# Cadmium-doped crystals compared by change in volume per atom, substitution energy, distance to the site's neighbours and density of states near the Fermi level

The table lists the change in volume per atom, substitution energy, distance to the site's neighbours and density of states near the Fermi level of 11 cadmium-doped crystals, calculated with PBEsol in the unnamed code.

```
crystal      crystal structure                      defect  change in volume (%)  substitution energy (eV)  mean distance to neighbours (Å)  DOS within 0.4 eV of the Fermi level (states/eV per atom)
MoB4                      Immm  Cd-doped, cell of 25 atoms                 6.637                       4.1                           2.2727                                                      0.155
BaIn9Ir2                P6/mmm  Cd-doped, cell of 24 atoms                −0.458                       0.0                           3.1304                                                      0.235
MgAl2Cu                   Cmcm  Cd-doped, cell of 48 atoms                 0.159                       0.6                           2.9855                                                      0.271
TaC                  rock salt  Cd-doped, cell of 54 atoms                 0.693                       5.4                           2.3133                                                      0.286
AlPd                     P2_13  Cd-doped, cell of 32 atoms                 1.328                       1.6                           2.7077                                                      0.304
MnAl12                    Im-3  Cd-doped, cell of 26 atoms                 1.252                       0.6                           2.8300                                                      0.325
Nb2AlC                P6_3/mmc  Cd-doped, cell of 32 atoms                 1.037                       1.0                           3.0053                                                      0.383
Al5Ni3                    C2/m  Cd-doped, cell of 32 atoms                 1.344                       1.1                           2.7145                                                      0.410
Ba2SrPt3Sb3                R32  Cd-doped, cell of 36 atoms                −0.365                       1.5                           2.7046                                                      0.539
LaAlNi4                  P-6m2  Cd-doped, cell of 36 atoms                 1.193                       1.5                           2.5349                                                      0.692
CoAg                      R-3m  Cd-doped, cell of 32 atoms                 0.435                      −0.2                           2.7111                                                      1.125
```

When we move to crystals whose distance to the site's neighbours is larger, the substitution energy mostly becomes lower. Cd-doped Nb2AlC runs against this tendency: its distance to the site's neighbours is larger than that of Cd-doped CoAg (3.0053 Å against 2.7111 Å), yet its substitution energy is higher (1.0 eV against −0.2 eV). All defects here carry no charge, and their energies assume that atoms are exchanged with the pure elements.